# Results for crystals that contain arsenic: formation energy, density and mean nearest-neighbour distance

The table below lists the formation energy, density and mean nearest-neighbour distance of 12 crystals that contain arsenic, which I calculated with PET-OMAD-S+D3(BJ) in UPET. The mean atomic mass follows from the formula alone and is not a result of the calculations.

```
crystal         structure  formation energy (eV/atom)  mean atomic mass (u)  density (g/cm³)  mean nearest-neighbour distance (Å)
SbAsTe2Se          P2_1/m                      −0.117                106.17            6.777                                2.823
AlIn4Sb3As2           R3m                      −0.025                100.14            5.582                                2.662
ZrRhAs       half-Heusler                      −1.024                 89.69            8.360                                2.589
Al2InSb2As          I-4m2                      −0.085                 81.20            4.882                                2.580
Al2In5SbAs6          Imm2                      −0.150                 85.67            5.355                                2.565
Al4Sb3As            P-43m                      −0.095                 68.52            4.274                                2.535
AlAs          zinc blende                      −0.358                 50.95            3.803                                2.436
Al6GaAs6P            Imm2                      −0.363                 50.87            3.863                                2.417
Al6SbAs3P2           P31m                      −0.345                 47.53            3.546                                2.403
AlGa7As5P3             Cm                      −0.314                 61.41            4.836                                2.368
ZnSiAs2             I-42d                      −0.119                 60.83            4.873                                2.364
Ga4As2PN             Ama2                      −0.300                 59.21            5.437                                2.130
```

Of the crystals in the table, ZrRhAs has the highest density (8.360 g/cm³) and Al6SbAs3P2 the lowest (3.546 g/cm³). As a rule, though with some exceptions, I find a higher mean atomic mass for crystals whose density is higher.

For Ga4As2PN and Al4Sb3As, the trend is reversed: Ga4As2PN has the higher density of the two (5.437 g/cm³ and 4.274 g/cm³), but the mean atomic mass of Ga4As2PN (59.21 u) is lower than that of Al4Sb3As (68.52 u). Although the atoms of Al4Sb3As are heavier on average, it is the less dense of the two because they take up more room: 26.620 Å³ per atom against 18.084 Å³ for Ga4As2PN.